The net spin moment per atom and mean nearest-neighbour distance of 14 crystals that contain oxygen follow. They were calculated with the unnamed code, using r2SCAN. The mean atomic mass is taken directly from the formula.

| crystal | mean atomic mass (u) | net moment per atom (μB) | mean nearest-neighbour distance (Å) |
|---|---|---|---|
| CaMn2Si4O12 (C2) | 23.91 | 0.4 | 1.6850 |
| NaV2O5 (Pmmn) | 25.61 | 0.1 | 1.8129 |
| MnO2 (P4_2nm) | 28.98 | 0.0 | 1.8610 |
| Mg4ZnNi3O8 (P-6m2) | 29.17 | 0.4 | 2.0013 |
| ZrTiV2O8 (P1) | 30.75 | 0.2 | 1.8481 |
| V2CoO4 (spinel) | 32.12 | 1.0 | 1.9737 |
| Y2NiO4 (I4/mmm) | 42.93 | 0.0 | 2.0293 |
| CrAgO2 (C2/m) | 47.97 | 0.0 | 2.0178 |
| VIrO4 (Cmmm) | 51.19 | 0.1 | 1.9307 |
| Ba3ZrRu2O9 (P-3m1) | 56.62 | 0.3 | 2.1786 |
| La2NiO4 (I4/mmm) | 57.22 | 0.0 | 2.1306 |
| MnBiO3 (R3) | 62.38 | 0.2 | 2.0076 |
| Ir3WO8 (Immm) | 74.04 | 0.1 | 1.9610 |
| TaFePb2O6 (Fm-3m) | 74.72 | 0.5 | 2.1562 |

- Ba3ZrRu2O9 has the largest mean nearest-neighbour distance in the table, 2.1786 Å. CaMn2Si4O12 has the smallest mean nearest-neighbour distance, 1.6850 Å.
- There is a positive tendency. Where the mean nearest-neighbour distance is larger, the mean atomic mass is mostly higher too.
- Not every pair fits. For Y2NiO4 the mean nearest-neighbour distance is 2.0293 Å and the mean atomic mass is 42.93 u. For Ir3WO8 they are 1.9610 Å and 74.04 u. The mean atomic mass of Y2NiO4 is lower, although its mean nearest-neighbour distance is larger.
- V2CoO4 and Ir3WO8 have nearly the same mean nearest-neighbour distance: 1.9737 Å and 1.9610 Å. Their mean atomic mass differs clearly: 32.12 u and 74.04 u.